# Computed density and volume per atom of selected crystals of space group I-4m2

Calculations with r2SCAN in the unnamed code provide the density and volume per atom of the 7 crystals of space group I-4m2 compiled below. The mean atomic mass follows from the formula alone and was not calculated.

| crystal | mean atomic mass (u) | density (g/cm³) | volume per atom (Å³) |
|---|---|---|---|
| Au4GePb | 177.95 | 14.321 | 20.634 |
| InGe | 93.72 | 6.873 | 22.644 |
| AlIn4As3P2 | 77.30 | 4.904 | 26.175 |
| GaGe | 71.18 | 6.408 | 18.445 |
| Al2InAs2P | 58.27 | 4.077 | 23.733 |
| TaGaCu4O8 | 45.20 | 6.566 | 11.431 |
| ScNbSiGeO8 | 30.55 | 4.692 | 10.810 |

- The lowest density in the table is that of Al2InAs2P (4.077 g/cm³), and the highest density is that of Au4GePb (14.321 g/cm³).
- A higher mean atomic mass generally goes with a higher density in this set.
- The tendency does not hold for AlIn4As3P2 relative to TaGaCu4O8: with 77.30 u against 45.20 u, AlIn4As3P2 has the higher mean atomic mass, but its density of 4.904 g/cm³ is lower than that of TaGaCu4O8, 6.566 g/cm³.
- Density equals the mean atomic mass divided by the volume per atom. For AlIn4As3P2 the heavier atoms are more than offset by the larger volume per atom, 26.175 Å³ against 11.431 Å³ for TaGaCu4O8, so AlIn4As3P2 is the less dense of the two.
- Averaged over the 4 crystals that contain germanium, the density is 8.073 g/cm³. For the remaining crystals, the mean is 5.182 g/cm³.